**Calculated mean nearest-neighbour distance and density for crystals of space group P4/mmm**

I calculated the mean nearest-neighbour distance and density of 12 crystals of space group P4/mmm with PET-MAD-S 1.6, using UPET 0.3.1, and the table lists the results. Unlike the other columns, the mean atomic mass comes from the formula and not from any calculation.

| crystal | mean nearest-neighbour distance (Å) | mean atomic mass (u) | density (g/cm³) |
|---|---|---|---|
| BaSrTa2O6 | 2.19 | 68.3 | 8.51 |
| Rb2SrZnF6 | 2.29 | 43.8 | 4.12 |
| Ga2PN | 2.34 | 46.1 | 5.77 |
| LaYNi2Se6 | 2.53 | 81.9 | 6.52 |
| Al2NiRu | 2.54 | 53.4 | 7.04 |
| Mg2SeS | 2.67 | 39.9 | 3.47 |
| PtRh | 2.73 | 149.0 | 17.04 |
| WMo3 | 2.74 | 117.9 | 12.34 |
| Na4SeS | 2.86 | 33.8 | 2.30 |
| GeSnSe2 | 2.92 | 87.3 | 5.80 |
| CdPbTe2 | 3.16 | 143.7 | 7.51 |
| Cs2AgSbI6 | 3.19 | 125.7 | 4.75 |

Where one crystal has a higher mean atomic mass than another, its density is usually higher too. Cs2AgSbI6 has a higher mean atomic mass than BaSrTa2O6 (125.7 u against 68.3 u), yet its density is lower: 4.75 g/cm³ against 8.51 g/cm³. Although the atoms of Cs2AgSbI6 are heavier than those of BaSrTa2O6, each occupies 44.0 Å³ against 13.3 Å³. That is why Cs2AgSbI6 is the less dense crystal. Among the crystals that contain selenium, 4 in all, the density averages 4.52 g/cm³. The remaining crystals average 8.38 g/cm³.